This entry collects density of states near the Fermi level and Fermi velocity of 18 crystals of space group P4/mmm. We calculated everything with LAK, using VASP. Structures come from an earlier relaxation with PBEsol. The mean atomic mass is not a calculated result. It follows directly from the formula.

```json
[
  {"crystal": "Zr2CN", "mean atomic mass (u)": 52.1, "DOS within 0.2 eV of the Fermi level (states/eV per atom)": 0.23, "mean Fermi velocity (×10⁵ m/s)": 8.834},
  {"crystal": "HfVN2", "mean atomic mass (u)": 64.4, "DOS within 0.2 eV of the Fermi level (states/eV per atom)": 0.26, "mean Fermi velocity (×10⁵ m/s)": 6.034},
  {"crystal": "SrFeO2", "mean atomic mass (u)": 43.9, "DOS within 0.2 eV of the Fermi level (states/eV per atom)": 0.27, "mean Fermi velocity (×10⁵ m/s)": 3.393},
  {"crystal": "Fe3Co", "mean atomic mass (u)": 56.6, "DOS within 0.2 eV of the Fermi level (states/eV per atom)": 0.30, "mean Fermi velocity (×10⁵ m/s)": 6.506},
  {"crystal": "Al2PtRh", "mean atomic mass (u)": 88.0, "DOS within 0.2 eV of the Fermi level (states/eV per atom)": 0.38, "mean Fermi velocity (×10⁵ m/s)": 6.447},
  {"crystal": "HgCdTe2", "mean atomic mass (u)": 142.1, "DOS within 0.2 eV of the Fermi level (states/eV per atom)": 0.39, "mean Fermi velocity (×10⁵ m/s)": 7.033},
  {"crystal": "LaMnGa2", "mean atomic mass (u)": 83.3, "DOS within 0.2 eV of the Fermi level (states/eV per atom)": 0.42, "mean Fermi velocity (×10⁵ m/s)": 4.918},
  {"crystal": "HgPbBi2", "mean atomic mass (u)": 206.4, "DOS within 0.2 eV of the Fermi level (states/eV per atom)": 0.50, "mean Fermi velocity (×10⁵ m/s)": 9.949},
  {"crystal": "ZnNiPt2", "mean atomic mass (u)": 128.6, "DOS within 0.2 eV of the Fermi level (states/eV per atom)": 0.50, "mean Fermi velocity (×10⁵ m/s)": 5.213},
  {"crystal": "HfCo2Si", "mean atomic mass (u)": 81.1, "DOS within 0.2 eV of the Fermi level (states/eV per atom)": 0.51, "mean Fermi velocity (×10⁵ m/s)": 3.205},
  {"crystal": "FePt", "mean atomic mass (u)": 125.5, "DOS within 0.2 eV of the Fermi level (states/eV per atom)": 0.54, "mean Fermi velocity (×10⁵ m/s)": 5.871},
  {"crystal": "TiRu2W", "mean atomic mass (u)": 108.5, "DOS within 0.2 eV of the Fermi level (states/eV per atom)": 0.60, "mean Fermi velocity (×10⁵ m/s)": 5.036},
  {"crystal": "LaMnSi2", "mean atomic mass (u)": 62.5, "DOS within 0.2 eV of the Fermi level (states/eV per atom)": 0.66, "mean Fermi velocity (×10⁵ m/s)": 2.804},
  {"crystal": "HfFe2W", "mean atomic mass (u)": 118.5, "DOS within 0.2 eV of the Fermi level (states/eV per atom)": 0.75, "mean Fermi velocity (×10⁵ m/s)": 3.113},
  {"crystal": "Co2NiCu", "mean atomic mass (u)": 60.0, "DOS within 0.2 eV of the Fermi level (states/eV per atom)": 0.79, "mean Fermi velocity (×10⁵ m/s)": 3.143},
  {"crystal": "CuW", "mean atomic mass (u)": 123.7, "DOS within 0.2 eV of the Fermi level (states/eV per atom)": 0.81, "mean Fermi velocity (×10⁵ m/s)": 4.694},
  {"crystal": "Ti2AlRh", "mean atomic mass (u)": 56.4, "DOS within 0.2 eV of the Fermi level (states/eV per atom)": 0.94, "mean Fermi velocity (×10⁵ m/s)": 3.491},
  {"crystal": "Ti2AlCu", "mean atomic mass (u)": 46.6, "DOS within 0.2 eV of the Fermi level (states/eV per atom)": 1.12, "mean Fermi velocity (×10⁵ m/s)": 3.030}
]
```

The Fermi velocity of HgPbBi2 is highest in the table at 9.949 ×10⁵ m/s, while that of LaMnSi2 is lowest at 2.804 ×10⁵ m/s. Roughly speaking, density of states near the Fermi level runs against Fermi velocity: a higher Fermi velocity mostly goes with a lower density of states near the Fermi level.

Not every pair follows it. For FePt the Fermi velocity is 5.871 ×10⁵ m/s and for SrFeO2 it is 3.393 ×10⁵ m/s, but the density of states near the Fermi level of FePt (0.54 states/eV per atom) is higher than that of SrFeO2 (0.27 states/eV per atom). HgPbBi2 also goes against the trend when compared with HfVN2. It has the higher Fermi velocity, 9.949 ×10⁵ m/s to 6.034 ×10⁵ m/s, and still its density of states near the Fermi level of 0.50 states/eV per atom is higher than the 0.26 states/eV per atom found for HfVN2. If we group the 3 crystals that contain copper on their own, their Fermi velocity averages 3.622 ×10⁵ m/s. The others average 5.456 ×10⁵ m/s.